## Calculated band gaps for crystals that contain gallium

The table lists band gaps for 11 crystals that contain gallium, calculated with OFR2 in VASP. The calculations used structures previously relaxed with HSE06. Mean atomic mass comes from the formula, not from the calculations.

```
crystal      structure  mean atomic mass (u)  band gap (eV)
ZnGaAgSe3           Cm                    80           0.19
Y3Sc2GaN6         C2/m                    43           0.60
AlGa3Ag4Te8         C2                   106           0.63
AlGa3Ag4Se8         C2                    81           0.69
GaCuS2           I-42d                    49           0.90
Ga4Te5Se            P1                   100           0.98
Ga2TeSe2            P1                    85           1.30
Ga2Se3              Cc                    75           1.31
AlGa3Ag4S8          C2                    58           1.35
Ga2Te2Se            Cc                    95           1.40
Sc3Ga3WO12          R3                    38           3.47
```

In this set, mean atomic mass shows no clear dependence on band gap. Sc3Ga3WO12 has the largest band gap in the table, 3.47 eV, and ZnGaAgSe3 the smallest, 0.19 eV. Going down the group gives a band gap that drops at each step: AlGa3Ag4S8 1.35 eV, AlGa3Ag4Se8 0.69 eV, AlGa3Ag4Te8 0.63 eV.